Density and mean nearest-neighbour distance of crystals of two elements

For 9 crystals of two elements, we calculated the density and mean nearest-neighbour distance. The calculations used MACE-MPA-0 and were carried out in MACE 0.3.16. The calculations did not produce the mean atomic mass. It follows from the formula of each crystal.

| crystal | mean atomic mass (u) | density (g/cm³) | mean nearest-neighbour distance (Å) |
|---|---|---|---|
| MgO2 (R-3m) | 18.8 | 2.975 | 1.6951 |
| AlH3 (Pnnm) | 7.5 | 1.259 | 1.7186 |
| GaP (wurtzite) | 50.3 | 3.983 | 2.3864 |
| SnS (Cmcm) | 75.4 | 4.893 | 2.5968 |
| Pt3Te4 (R-3m) | 156.5 | 10.336 | 2.6641 |
| Y2S3 (Pbcn) | 54.8 | 3.712 | 2.7125 |
| AgW3 (Cmmm) | 164.8 | 16.777 | 2.7290 |
| NbW (Amm2) | 138.4 | 13.484 | 2.7752 |
| Zr2Ag (Fd-3m) | 96.8 | 7.469 | 2.8687 |

The mean atomic mass and the density mostly move together. A higher mean atomic mass usually comes with a higher density. Pt3Te4 and NbW break the pattern. The mean atomic mass of Pt3Te4, 156.5 u, is higher than the 138.4 u of NbW. Even so, its density is lower: 10.336 g/cm³ against 13.484 g/cm³.

The atoms of Pt3Te4 are heavier than those of NbW, yet Pt3Te4 is the less dense of the two. The reason is space. Each atom in Pt3Te4 takes up 25.15 Å³, against 17.04 Å³ in NbW. Density is mean atomic mass divided by volume per atom, so the extra room outweighs the extra mass. The density spans a range from 1.259 g/cm³ for AlH3 to 16.777 g/cm³ for AgW3.